Calculated Young's modulus, density, longitudinal speed of sound and Poisson's ratio for crystals of three elements

Calculations with r2SCAN in the unnamed code give the Young's modulus, density, longitudinal speed of sound and Poisson's ratio shown here. The set holds 8 crystals of three elements.

\begin{tabular}{lrrrr}
\hline
crystal & Young's modulus (GPa) & density (g/cm³) & longitudinal speed of sound (km/s) & Poisson's ratio \\
\hline
PdPt3Se8 (R-3) & 82 & 9.257 & 4.04 & 0.3780 \\
AgPdSn2 (P-3m1) & 62 & 8.704 & 3.63 & 0.3788 \\
GdScO3 (Pnma) & 228 & 6.641 & 6.67 & 0.2860 \\
ZnHg2S3 (Imm2) & 54 & 6.590 & 3.71 & 0.3604 \\
InCuO2 (R-3m) & 109 & 6.388 & 5.50 & 0.3709 \\
Ga2AsP (P-4m2) & 129 & 4.747 & 5.62 & 0.2300 \\
Ga3InP4 (P3m1) & 122 & 4.307 & 5.81 & 0.2481 \\
CsRbBr2 (P4/mmm) & 24 & 4.155 & 2.63 & 0.2581 \\
\hline
\end{tabular}

PdPt3Se8 has the highest density in the table, at 9.257 g/cm³. CsRbBr2 has the lowest density, at 4.155 g/cm³. Crystals with a higher Poisson's ratio mostly have a higher density as well. The trend is not strict. InCuO2 goes against this. Its Poisson's ratio is higher than that of GdScO3, 0.3709 against 0.2860. Yet its density is lower: 6.388 g/cm³ against 6.641 g/cm³.